The table lists 19 films with (11-20) faces. For each crystal it gives the band gap and ionisation energy. All values were calculated with HSEsol in VASP 6.6.1. A separate relaxation with PBEsol gave the crystal structures.

| crystal | crystal structure | film | band gap (eV) | ionisation energy (eV) |
|---|---|---|---|---|
| KBrO3(11-20) | R3m | 14.8 Å | 5.33 | 7.543 |
| KNaI2(11-20) | R-3m | 4.7 Å | 4.61 | 6.388 |
| Zn3SeS2(11-20) | P3m1 | 7.7 Å | 3.38 | 6.646 |
| ZnHgS2(11-20) | P3m1 | 3.9 Å | 3.23 | 6.775 |
| Ba2SO(11-20) | R-3m | 8.3 Å | 3.09 | 4.464 |
| Al2AsP(11-20) | R3m | 3.9 Å | 2.81 | 6.345 |
| Si3Sn(11-20) | R3m | 4.0 Å, H-capped | 2.70 | 5.509 |
| Ge(11-20) | P6_3/mmc | 6.0 Å, H-capped | 2.61 | 5.444 |
| Zn2TeSe(11-20) | P3m1 | 10.3 Å | 2.55 | 5.944 |
| CdHgSeS(11-20) | R3m | 6.4 Å | 1.96 | 6.178 |
| Al3In2As2P3(11-20) | R3m | 8.1 Å | 1.93 | 5.913 |
| Pb5Te4Se(11-20) | R-3m | 4.5 Å | 1.61 | 5.086 |
| AlGa2SbAs2(11-20) | P3m1 | 8.3 Å | 1.42 | 5.386 |
| ScInS2(11-20) | – | 7 Å, S at the surface | 1.39 | 5.283 |
| ScInTeS(11-20) | – | 7 Å, Te at the surface | 1.37 | 5.034 |
| GeTe(11-20) | R3m | 16.6 Å | 0.92 | 4.950 |
| CrCuS2(11-20) | R3m | 6.9 Å | 0.75 | 5.706 |
| Ga2In2AsPN2(11-20) | – | 7 Å, P at the surface | 0.38 | 4.966 |
| AlBSbAs(11-20) | R3m | 5.8 Å | 0.37 | 4.525 |

Of all crystals here, KBrO3(11-20) has the highest ionisation energy. Its value is 7.543 eV. The lowest ionisation energy is that of Ba2SO(11-20), at 4.464 eV. Crystals with a higher ionisation energy mostly have a larger band gap as well. This is a tendency, not a strict rule. An exception: CrCuS2(11-20) has an ionisation energy of 5.706 eV, above the 4.464 eV of Ba2SO(11-20). Its band gap, 0.75 eV, is smaller than the 3.09 eV of Ba2SO(11-20). Ba2SO(11-20) has an ionisation energy of 4.464 eV, and AlBSbAs(11-20) one of 4.525 eV. These are nearly equal. The band gap is 3.09 eV for Ba2SO(11-20) but 0.37 eV for AlBSbAs(11-20). Among the crystals here, 3 contain zinc. For these, the ionisation energy averages 6.455 eV. For all others it averages 5.545 eV.